# Density of states near the Fermi level and distance to the site's neighbours across point defects in crystals that contain tungsten

The table below holds calculated values of density of states near the Fermi level and distance to the site's neighbours for 9 point defects in crystals that contain tungsten. All of them come from revTPSS runs in VASP 6.6.1.

| crystal | crystal structure | defect | DOS within 0.4 eV of the Fermi level (states/eV per atom) | mean distance to neighbours (Å) |
|---|---|---|---|---|
| RuWN | P4/nmm | 12.5% C | 0.61 | 2.0554 |
| W3MoB8 | P3m1 | 12.5% O | 0.31 | 2.0955 |
| TiWN | Cm | 11.1% Zr | 0.40 | 2.1581 |
| ZrWC | P3m1 | Hf-doped, cell of 27 atoms | 0.54 | 2.2553 |
| W2MoC3 | P-6m2 | 16.7% P | 0.22 | 2.4152 |
| WP | I4_1md | Se-doped, cell of 36 atoms | 0.51 | 2.5259 |
| WSiGe | I4mm | 20% Ta | 0.24 | 2.6777 |
| W2Si3Ge | I4_1md | Sn-doped, cell of 24 atoms | 0.17 | 2.7234 |
| TaWMo2Si8 | Pmmm | 12.5% In | 0.30 | 2.7693 |

In most pairs of crystals, the one with the larger distance to the site's neighbours has the lower density of states near the Fermi level. Compare Hf-doped ZrWC with W3MoB8 with 12.5% O: Hf-doped ZrWC has the larger distance to the site's neighbours (2.2553 Å versus 2.0955 Å) but the higher density of states near the Fermi level (0.54 states/eV per atom versus 0.31 states/eV per atom). Of all entries, TaWMo2Si8 with 12.5% In reaches the largest distance to the site's neighbours (2.7693 Å), while RuWN with 12.5% C stays at the smallest (2.0554 Å).